Here is a table of 18 crystals with the zinc-blende structure with their lattice parameter a and elastic constant C12, all calculated with LDA in CP2K.

```
crystal	a (Å)	C12 (GPa)
InSb	6.4632	36.5
CdTe	6.4507	39.0
HgSe	6.0838	51.9
InGe	6.0532	49.6
CdSe	6.0394	49.7
GaGe	5.6347	61.9
AlAs	5.6313	54.9
GaAs	5.6214	52.1
ZnSe	5.5889	58.5
GaP	5.4027	63.5
CuSe	5.3802	83.0
BSb	5.1875	61.8
CdO	5.0239	110.2
ScN	4.8030	143.7
TiC	4.6405	177.8
BP	4.4904	79.2
CuO	4.4259	166.6
BN	3.5831	180.7
```

In most cases, a crystal whose elastic constant C12 is higher has a lattice parameter a that is smaller. The trend does not hold everywhere. GaGe has a higher elastic constant C12 than GaAs (61.9 GPa vs. 52.1 GPa), and still its lattice parameter a (5.6347 Å) is larger than that of GaAs (5.6214 Å).